**The minimum direct gaps of crystals of space group P3_221**

We look at the minimum direct gaps of 7 crystals of space group P3_221. The numbers are calculated, not measured. The method is HSE06@PBE, and the program is GPAW 26.7.0. Before these calculations, all structures had been relaxed with r2SCAN. Unlike the other columns, the mean atomic mass is not computed. It is taken from the formula.

```json
[
  {"crystal": "CO2", "mean atomic mass (u)": 15, "minimum direct gap (eV)": 8.769},
  {"crystal": "SiO2", "mean atomic mass (u)": 20, "minimum direct gap (eV)": 8.093},
  {"crystal": "S", "mean atomic mass (u)": 32, "minimum direct gap (eV)": 3.463},
  {"crystal": "GeO2", "mean atomic mass (u)": 35, "minimum direct gap (eV)": 5.432},
  {"crystal": "SnO2", "mean atomic mass (u)": 50, "minimum direct gap (eV)": 3.419},
  {"crystal": "Te", "mean atomic mass (u)": 128, "minimum direct gap (eV)": 0.748},
  {"crystal": "HgTe", "mean atomic mass (u)": 164, "minimum direct gap (eV)": 1.303}
]
```

A larger minimum direct gap usually means a lower mean atomic mass in this table. The link is a tendency, not an exact one. GeO2 and S do not fit the tendency. GeO2 has a larger minimum direct gap (5.432 eV, against 3.463 eV for S). Its mean atomic mass is higher all the same (35 u, against 32 u). The range of the minimum direct gap runs from 0.748 eV for Te to 8.769 eV for CO2. Down one group, in the series CO2 8.769 eV, SiO2 8.093 eV, GeO2 5.432 eV, SnO2 3.419 eV, the minimum direct gap decreases steadily.